The table lists the change in volume per atom and distance to the site's neighbours of 14 point defects in crystals that contain zinc, calculated with WC in SIESTA.

```
crystal       crystal structure                                               defect  change in volume (%)  mean distance to neighbours (Å)
ZnO                 zinc blende                                              12.5% H                   0.4                             1.99
Zn8SeS7                    P3m1                                             4.76% Cl                   1.6                             2.51
Mg3ZnS4                   Pm-3m                           Al-doped, cell of 32 atoms                   0.4                             2.50
Mg3ZnO4                      Cm  8.33% Al, −1.5% biaxial strain in the (11-20) plane                   0.1                             1.82
Mg3Zn2O5                   Immm                                               20% As                  27.9                             2.72
ZnCdO2                      R3m                           Cl-doped, cell of 28 atoms                   3.5                             2.52
MgZnO2                   Pmc2_1                                             12.5% Ga                   1.1                             1.91
ZnSnO3                      R-3                                             7.14% Ta                   0.3                             2.01
ZnCu2GeSe2S2             Pmn2_1                                                25% I                   7.5                             2.74
Zn4CdS5                   I-4m2                                             12.5% Li                   0.0                             2.36
Zn4SeS3                      Pm                                             12.5% Ga                   2.9                             2.50
ZnCu2GeS4                 I-42m                                             12.5% Cl                   3.5                             2.52
Li2ZnCdP2                 P-4m2                                               25% Pb                  15.8                             2.77
ZnHgSn2Sb4                  I-4                                             12.5% Tl                   0.6                             2.90
```

The distance to the site's neighbours and the change in volume per atom tend to rise together: a larger distance to the site's neighbours usually comes with a larger change in volume per atom. The tendency does not hold for ZnHgSn2Sb4 with 12.5% Tl and Cl-doped ZnCdO2. Although ZnHgSn2Sb4 with 12.5% Tl has a larger distance to the site's neighbours (2.90 Å against 2.52 Å), its change in volume per atom is smaller than that of Cl-doped ZnCdO2 (0.6 % against 3.5 %). The comparison of Zn4CdS5 with 12.5% Li with MgZnO2 with 12.5% Ga shows the same kind of departure. With 2.36 Å against 1.91 Å, Zn4CdS5 with 12.5% Li has the larger distance to the site's neighbours, but its change in volume per atom of 0.0 % is smaller than that of MgZnO2 with 12.5% Ga, which is 1.1 %.